**Calculated volume per atom and minimum direct gap of crystals that contain indium**

Here are 14 crystals that contain indium with their volume per atom and minimum direct gap, all calculated with r2SCAN in VASP 6.6.1.

| crystal | structure | volume per atom (Å³) | minimum direct gap (eV) |
|---|---|---|---|
| YAl3InN5 | Imm2 | 10.470 | 2.01 |
| Sc2Al2InN5 | Immm | 10.575 | 2.03 |
| ScAl2In3N6 | C2 | 11.085 | 2.53 |
| ScGaInN3 | I4mm | 11.338 | 1.54 |
| GaIn2N3 | I4/mmm | 11.718 | 1.37 |
| In2O3 | P3_121 | 12.280 | 0.93 |
| LuInSi2O7 | C2 | 12.312 | 4.20 |
| YScInN3 | Cm | 12.982 | 1.73 |
| Al2GaIn2P5 | R3m | 22.437 | 1.56 |
| Li2ScInS4 | P222_1 | 22.845 | 3.14 |
| AlInSe3 | Cm | 24.564 | 1.41 |
| AlIn2AsP2 | I-4m2 | 24.640 | 1.36 |
| Al2In4Sb3As3 | Cm | 29.613 | 0.17 |
| InPbI3 | Cmcm | 41.846 | 2.27 |

I see no clear relation between the volume per atom and the minimum direct gap in this table. Of the crystals in the table, 6 contain nitrogen. Their mean volume per atom is 11.361 Å³, against 23.817 Å³ for the others. The volume per atom is largest for InPbI3, at 41.846 Å³, and smallest for YAl3InN5, at 10.470 Å³.